# Table of degrees of spin polarisation near the Fermi level for crystals of two elements

VASP 6.6.1 was used with LAK to calculate degrees of spin polarisation near the Fermi level. The calculations cover 15 crystals of two elements. The table below gives the results. Structure relaxation was done in a separate step with PBEsol. The chemical formula alone gives the mean atomic mass. It is listed for reference, not as a calculated result.

| crystal | structure | mean atomic mass (u) | degree of spin polarisation (%) |
|---|---|---|---|
| GdN | rock salt | 86 | 100.0 |
| MoO2 | rutile | 43 | 100.0 |
| CuF2 | P4_2/mnm | 34 | 100.0 |
| TbH2 | fluorite | 54 | 92.3 |
| CoPd | WC type | 83 | 74.7 |
| Fe4N | Pm-3m | 47 | 69.2 |
| FePd | R-3m | 81 | 68.4 |
| Co7Pt | Fmm2 | 76 | 65.3 |
| Fe3Sn | Fm-3m | 72 | 64.9 |
| Co3Pd | Cmmm | 71 | 64.6 |
| AlCo3 | P-6m2 | 51 | 45.2 |
| MnO | rock salt | 35 | 33.5 |
| MnNi3 | Cu3Au type | 58 | 29.2 |
| VGa3 | Pm-3n | 65 | 16.1 |
| GdPd | Cmcm | 132 | 10.1 |

The mean atomic mass does not follow the degree of spin polarisation near the Fermi level in any clear way here.